### Lattice parameter a and maximum zone-centre phonon frequency without LO shift of crystals with the Heusler structure

Calculated data: lattice parameter a and maximum zone-centre phonon frequency without LO shift of 16 crystals with the Heusler structure. Method: SevenNet-l3i5. Program: SevenNet. The mean atomic mass is not a calculated result. It follows from the formula.

| crystal | mean atomic mass (u) | a (Å) | max. phonon at Γ, no LO shift (cm⁻¹) |
|---|---|---|---|
| Ta2OsMo | 162.0 | 6.4124 | 146 |
| Ag2PdSn | 110.2 | 6.6440 | 134 |
| Ni2AuSn | 108.3 | 6.1953 | 177 |
| Co2ReGe | 94.2 | 5.8586 | 208 |
| ZrAlCd2 | 85.8 | 6.8993 | 168 |
| TaMn2Al | 79.5 | 5.9921 | 322 |
| AlNiRu2 | 72.0 | 5.9214 | 274 |
| ZrAlGa2 | 64.4 | 6.6129 | 149 |
| LiGa2Pd | 63.2 | 6.1970 | 330 |
| NbMn2Al | 57.4 | 6.0118 | 340 |
| Fe2CoNi | 57.3 | 5.5609 | 253 |
| AlNiCu2 | 53.2 | 5.7709 | 300 |
| MnCo2Si | 50.2 | 5.6321 | 303 |
| AlFeCo2 | 50.2 | 5.7045 | 278 |
| MgScCu2 | 49.1 | 6.3581 | 249 |
| VMn2Al | 47.0 | 5.8135 | 366 |

A higher maximum zone-centre phonon frequency without LO shift mostly goes with a lower mean atomic mass in this table. An example that breaks the trend is TaMn2Al, whose maximum zone-centre phonon frequency without LO shift of 322 cm⁻¹ is higher than the 249 cm⁻¹ of MgScCu2, but whose mean atomic mass of 79.5 u is higher than the 49.1 u of MgScCu2. VMn2Al has the highest maximum zone-centre phonon frequency without LO shift in the table, 366 cm⁻¹. Ag2PdSn has the lowest maximum zone-centre phonon frequency without LO shift, 134 cm⁻¹. Down one group: VMn2Al 366 cm⁻¹, NbMn2Al 340 cm⁻¹, TaMn2Al 322 cm⁻¹. The maximum zone-centre phonon frequency without LO shift falls at each step.